Lattice parameter a and degree of spin polarisation near the Fermi level of crystals of space group P3m1 that contain copper

The lattice parameter a and degree of spin polarisation near the Fermi level in this table came from PBE calculations run in VASP, one for each of the 10 crystals of space group P3m1 that contain copper.

| crystal | a (Å) | degree of spin polarisation (%) |
|---|---|---|
| MnCuSe2 | 3.9725 | 57.45 |
| NaCoCuS2 | 3.8147 | 45.12 |
| NiCu2Ir | 2.6352 | 33.79 |
| NiCu | 2.5182 | 50.21 |
| NiCuIr | 2.6516 | 15.98 |
| CoCuAgIr | 2.7085 | 36.77 |
| Co3Cu2Pd | 2.5861 | 59.22 |
| MgCuO2 | 3.2738 | 38.36 |
| Co3Cu2Ru | 2.5744 | 27.74 |
| Co7Cu3 | 2.5009 | 59.14 |

For degree of spin polarisation near the Fermi level, the range ran from 15.98 % for NiCuIr up to 59.22 % for Co3Cu2Pd. Between degree of spin polarisation near the Fermi level and lattice parameter a we found no clear relation in this table. Among the 3 crystals that contain iridium, the average degree of spin polarisation near the Fermi level was 28.85 %, against 48.18 % among all the others.